The table lists maximum gap near the Fermi level and maximum shift of a host atom for 12 lithium interstitials, calculated with rev-vdW-DF2 in VASP 6.6.1.

| crystal | crystal structure | defect | max. gap near the Fermi level (eV) | max. shift of a host atom (Å) |
|---|---|---|---|---|
| InSe | P6_3/mmc | Li interstitial, cell of 33 atoms | 0.210 | 0.1 |
| GeSb2Te3Se | R3m | Li interstitial, cell of 29 atoms | 0.319 | 0.2 |
| WMoTe2S2 | P3m1 | Li interstitial, cell of 25 atoms | 0.374 | 0.1 |
| SnPb2O3 | P2_1/m | Li interstitial, cell of 25 atoms | 0.389 | 0.4 |
| Mo2Te3Se | P3m1 | Li interstitial, cell of 25 atoms | 0.536 | 0.3 |
| WTe2 | P6_3/mmc | Li interstitial, cell of 25 atoms | 0.591 | 0.2 |
| Al2CdSnO6 | P-3m1 | Li interstitial, cell of 31 atoms | 0.597 | 2.2 |
| WMoTe4 | P-6m2 | Li interstitial, cell of 25 atoms | 0.606 | 0.1 |
| WMoTe3Se | P3m1 | Li interstitial, cell of 25 atoms | 0.680 | 0.1 |
| WMoTe2Se2 | P-6m2 | Li interstitial, cell of 25 atoms | 0.712 | 0.1 |
| WSe2 | P6_3/mmc | Li interstitial, cell of 25 atoms | 0.861 | 0.1 |
| BN | Fmm2 | Li interstitial, cell of 25 atoms | 3.150 | 0.3 |

The maximum gap near the Fermi level varies without clear regard to the maximum shift of a host atom. The maximum gap near the Fermi level is largest for the Li interstitial in BN, at 3.150 eV, and smallest for the Li interstitial in InSe, at 0.210 eV.